This exercise uses 8 crystals that contain sodium. Their net spin moments per atom come from calculations with PBE in CP2K. The mean atomic mass needs no calculation of the crystal. The formula is enough.

| crystal | structure | net moment per atom (μB) | mean atomic mass (u) |
|---|---|---|---|
| NaCrO2 | C2/m | 0.00 | 27 |
| Na2TiNiO4 | P2/m | 0.25 | 27 |
| Na2NiCl4 | Pbam | 0.29 | 35 |
| NaCrTeS4 | P2/m | 0.43 | 47 |
| Na2Ti3Cl8 | R-3m | 0.46 | 36 |
| Na4MnNiCl8 | P2/m | 0.50 | 35 |
| Na4MnTe2Cl2 | I4/mmm | 0.55 | 53 |
| NaCrSeS | R3m | 0.75 | 47 |

The net spin moment per atom and the mean atomic mass mostly rise together. A crystal with a larger net spin moment per atom usually has a higher mean atomic mass. Compare Na4MnNiCl8 and NaCrTeS4. The net spin moment per atom is larger for Na4MnNiCl8, 0.50 μB against 0.43 μB. Still, the mean atomic mass of Na4MnNiCl8 is lower, 35 u against 47 u. The net spin moment per atom ranges from 0.00 μB for NaCrO2 to 0.75 μB for NaCrSeS.